### Results for crystals that contain titanium: maximum zone-centre phonon frequency without LO shift, elastic constant C44, formation energy and elastic constant C13

Each of the 8 crystals that contain titanium below was calculated with PET-OMat-S in UPET 0.3.1, and the table gives the resulting maximum zone-centre phonon frequency without LO shift, elastic constant C44, formation energy and elastic constant C13.

```
crystal            max. phonon at Γ, no LO shift (cm⁻¹)  C44 (GPa)  formation energy (eV/atom)  C13 (GPa)
Ti3W5 (R32)                                         328      73.76                       0.043     179.42
ZrTiTa2Co8 (P3m1)                                   345      64.31                      -0.263     108.64
Ti2CuRh (P4/mmm)                                    276      61.23                      -0.407     142.69
Ti3FeSi4 (R3)                                       449      34.43                      -0.476      94.61
TiVC (P3m1)                                         626      36.31                      -0.569      76.11
TiNiSi (P-62m)                                      420     120.73                      -0.791     133.40
Ti2BrN (P-6m2)                                      426      82.15                      -0.922      31.31
ZrHfTi4N6 (P3m1)                                    558     167.13                      -1.761     175.71
```

On the whole, the maximum zone-centre phonon frequency without LO shift falls as the formation energy rises: where the formation energy is higher, the maximum zone-centre phonon frequency without LO shift tends to be lower. One case against the tendency: Ti3FeSi4 has a formation energy of -0.476 eV/atom and TiNiSi one of -0.791 eV/atom, but the maximum zone-centre phonon frequency without LO shift of Ti3FeSi4 (449 cm⁻¹) is higher than that of TiNiSi (420 cm⁻¹).